# Calculated maximum gap near the Fermi level, substitution energy and distance to the site's neighbours for tin-doped crystals

This table collects calculated maximum gap near the Fermi level, substitution energy and distance to the site's neighbours for 12 tin-doped crystals. The method throughout is PBE, and the program is VASP.

| crystal | crystal structure | defect | max. gap near the Fermi level (eV) | substitution energy (eV) | mean distance to neighbours (Å) |
|---|---|---|---|---|---|
| Al5InN6 | Cm | Sn-doped, cell of 36 atoms | 2.0 | 4.76 | 2.148 |
| AlGaPN | R3m | Sn-doped, cell of 28 atoms | 0.3 | 0.84 | 2.344 |
| Al2SbAs | P-4m2 | Sn-doped, cell of 32 atoms | 0.4 | 1.23 | 2.802 |
| MgZnO2 | P-4m2 | Sn-doped, cell of 32 atoms | 1.3 | 1.61 | 2.237 |
| Ge3N4 | I-43d | Sn-doped, cell of 28 atoms | 1.3 | 0.99 | 2.040 |
| YSc2InN4 | I-4m2 | Sn-doped, cell of 32 atoms | 0.4 | 0.63 | 2.353 |
| Si3Ge3N8 | P31c | Sn-doped, cell of 28 atoms | 2.8 | 3.95 | 2.004 |
| Ga7Te10 | R32 | Sn-doped, cell of 34 atoms | 0.7 | 1.00 | 2.898 |
| InGaZnO4 | R3m | Sn-doped, cell of 28 atoms | 0.7 | 1.76 | 2.059 |
| GaIn3O6 | R3 | Sn-doped, cell of 40 atoms | 0.9 | 0.39 | 2.147 |
| GaInO3 | R32 | Sn-doped, cell of 40 atoms | 1.2 | 0.57 | 2.133 |
| HfO2 | P4_2/nmc | Sn-doped, cell of 24 atoms | 3.9 | 6.08 | 2.027 |

Among these crystals the maximum gap near the Fermi level is largest for Sn-doped HfO2 and smallest for Sn-doped AlGaPN, with values of 3.9 eV and 0.3 eV. As a rule, crystals with a larger maximum gap near the Fermi level have a smaller distance to the site's neighbours, though the tendency is not strict. Compare Sn-doped MgZnO2 with Sn-doped InGaZnO4: the maximum gap near the Fermi level of Sn-doped MgZnO2 is larger (1.3 eV against 0.7 eV), while its distance to the site's neighbours is larger (2.237 Å against 2.059 Å). This runs against the tendency. Of the crystals listed, 5 contain gallium. Their mean maximum gap near the Fermi level is 0.8 eV, while that of the others is 1.7 eV. These energies describe neutral defects, where atoms are exchanged with the pure elements.